Point defects in crystals that contain oxygen compared by distance to the site's neighbours and substitution energy

For 13 point defects in crystals that contain oxygen we have calculated the distance to the site's neighbours and substitution energy with SevenNet-0+D3(BJ), using SevenNet, and the results are collected in the following table.

| crystal | crystal structure | defect | mean distance to neighbours (Å) | substitution energy (eV) |
|---|---|---|---|---|
| SiO2 | I4_1/amd | Ag-doped, cell of 30 atoms | 2.040 | 11.5 |
| HfO2 | CdI2 type | As-doped, cell of 27 atoms | 2.640 | 5.8 |
| Al2SiO5 | Pnma | N-doped, cell of 32 atoms | 1.690 | 5.3 |
| CaSeO4 | I4_1/a | N-doped, cell of 24 atoms | 1.750 | 4.4 |
| Al2GaInO6 | R3 | Cd-doped, cell of 40 atoms | 2.303 | 2.2 |
| Al3GaO6 | R3 | Si-doped, cell of 40 atoms | 1.835 | 2.2 |
| Ba3Sr3P4O16 | C2/m | F-doped, cell of 26 atoms | 2.398 | 2.0 |
| MgZnO2 | R-3m | F-doped, −1.5% biaxial strain in the (0001) plane, cell of 52 atoms | 2.238 | 1.2 |
| Mg2Zn3O5 | C2/m | F-doped, cell of 30 atoms | 2.266 | 1.1 |
| ScAl3O6 | R3 | F-doped, cell of 40 atoms | 2.140 | 0.9 |
| Hf2SiGeO8 | I-4 | Zr-doped, cell of 24 atoms | 2.217 | 0.7 |
| SnSiO4 | Cmmm | Al-doped, cell of 24 atoms | 1.935 | 0.3 |
| AlBiO3 | R3c | Ti-doped, cell of 40 atoms | 1.973 | -0.1 |

The substitution energy is highest for Ag-doped SiO2, where it reaches 11.5 eV, and lowest for Ti-doped AlBiO3, where it comes to -0.1 eV. In this table, the substitution energy and the distance to the site's neighbours show no clear relation to each other.

The defect energies are for neutral defects, with atoms exchanged with the pure elements.